# Films that contain hafnium and their surface energy and mean nearest-neighbour distance

Listed here are 15 films that contain hafnium with their surface energy and mean nearest-neighbour distance. The values come from calculations with MACE-MPA-0+D3(BJ), run in MACE 0.3.16.

```
crystal           crystal structure    film  surface energy (J/m²)  mean nearest-neighbour distance (Å)
HfSiO4(10-10)                P6_3mc   5.1 Å                   0.42                                1.699
ZrHfSe4(100)                  I-4m2   7.9 Å                   0.49                                2.562
HfGeO4(100)                    Cmmm   6.6 Å                   0.83                                1.897
HfC(11-20)                   P6_3mc   7.6 Å                   1.00                                2.193
Sr2ZrHfO6(100)                 I4/m   5.7 Å                   1.26                                2.096
HfSiC2(11-20)                   R3m   6.6 Å                   1.42                                1.899
Sr2HfSnO6(100)                 I4/m   8.5 Å                   1.53                                2.124
HfTiSi2C4(11-20)               P3m1   6.5 Å                   1.71                                1.873
HfSO(001)                     P2_13   8.4 Å                   1.80                                2.163
HfSnO4(010)                    Cmmm   3.4 Å                   1.87                                2.050
MgHf2O5(001)                   Cmcm  10.5 Å                   1.90                                1.973
ZrHfO4(010)                    Pmmn   5.4 Å                   1.92                                2.114
HfO2(100)                  P4_2/nmc   5.4 Å                   1.97                                2.136
Hf2AlPt2Sb(110)               I-42d   8.8 Å                   2.02                                2.630
Li2HfO3(010)                   C2/c  13.4 Å                   2.86                                2.021
```

Hf2AlPt2Sb(110) shows the largest mean nearest-neighbour distance in the table (2.630 Å), while HfSiO4(10-10) shows the smallest (1.699 Å). No clear relation between mean nearest-neighbour distance and surface energy appears in this table. Similar mean nearest-neighbour distance does not imply similar surface energy: HfSnO4(010) (2.050 Å, 1.87 J/m²) and Li2HfO3(010) (2.021 Å, 2.86 J/m²) show this.